### A table of volume per atom and formation energy for crystals of space group R32

Below are the volume per atom and formation energy of 11 crystals of space group R32. None of these numbers comes from experiment. They were all calculated in SevenNet 0.13.0 at the SevenNet-0 level.

| crystal | volume per atom (Å³) | formation energy (eV/atom) |
|---|---|---|
| Sr2Au3Sb3O8 | 16.092 | -1.070 |
| Cr3Pt2W3 | 14.576 | -0.111 |
| CeSc2PbO6 | 13.530 | -2.958 |
| SrSc2SnO6 | 13.421 | -2.723 |
| KLiNb2O6 | 12.585 | -2.417 |
| ZrTi2PbO6 | 12.026 | -2.540 |
| Sc2GaInO6 | 11.840 | -2.597 |
| ZrAl2PbO6 | 10.706 | -2.559 |
| LaLuAl2O6 | 10.645 | -3.316 |
| YAl2GaO6 | 10.642 | -2.724 |
| SrZrAl2O6 | 10.498 | -3.016 |

Which crystal has the largest volume per atom? It is Sr2Au3Sb3O8, at 16.092 Å³. The smallest belongs to SrZrAl2O6, at 10.498 Å³. The formation energy and the volume per atom tend to rise together in this table. A crystal with a higher formation energy will most often have a larger volume per atom. A few may break the pattern. Here is a case that breaks the rule. ZrAl2PbO6 has a formation energy of -2.559 eV/atom, CeSc2PbO6 one of -2.958 eV/atom. So the formation energy is higher for ZrAl2PbO6. Its volume per atom is 10.706 Å³, though, and that is smaller than 13.530 Å³ for CeSc2PbO6. Take SrSc2SnO6 and YAl2GaO6. By formation energy they are almost twins, at -2.723 eV/atom and -2.724 eV/atom. By volume per atom they differ clearly, at 13.421 Å³ and 10.642 Å³. Now group the crystals. Take the 4 that contain aluminium. Their volume per atom averages 10.623 Å³. For the rest, the average is 13.439 Å³.